**The density of states near the Fermi level and maximum atomic spin moment of crystals that contain copper**

What follows is a table of 13 crystals that contain copper together with their density of states near the Fermi level and maximum atomic spin moment. The values are not measured but calculated, using PBE as implemented in SIESTA 5.4.2. Before these calculations were made, the structures had been relaxed with a different method, PBEsol.

```
crystal      structure  DOS within 0.2 eV of the Fermi level (states/eV per atom)  max. spin moment of an atom (μB)
Mn3CuO4           R-3m                                                      0.471                              4.23
FeCuTeSe           R3m                                                      0.663                              2.69
CoNi6Cu         P4/mmm                                                      1.141                              1.77
AlCoCu            Pmmm                                                      0.883                              1.70
CoNi2Cu          P-6m2                                                      1.130                              1.68
CoCu2Ag2           R3m                                                      0.578                              1.68
CoNiCu2           P3m1                                                      0.655                              1.64
CoCu              Cmmm                                                      0.960                              1.62
CoCu3             C2/c                                                      0.726                              1.49
CoCu2Ag3Sn2        R3m                                                      0.552                              1.46
CoCu         CsCl type                                                      0.826                              1.40
Ti4FeCuIr2        R-3m                                                      0.718                              1.20
TiTaCu2         P4/mmm                                                      1.089                              0.16
```

Of the crystals listed, CoNi6Cu has the highest density of states near the Fermi level, 1.141 states/eV per atom, and Mn3CuO4 the lowest, at 0.471 states/eV per atom. No clear connection between the maximum atomic spin moment and the density of states near the Fermi level can be made out in this table. Calculations of this kind do not show whether all of these crystals can actually be made, and some of them exist only on paper.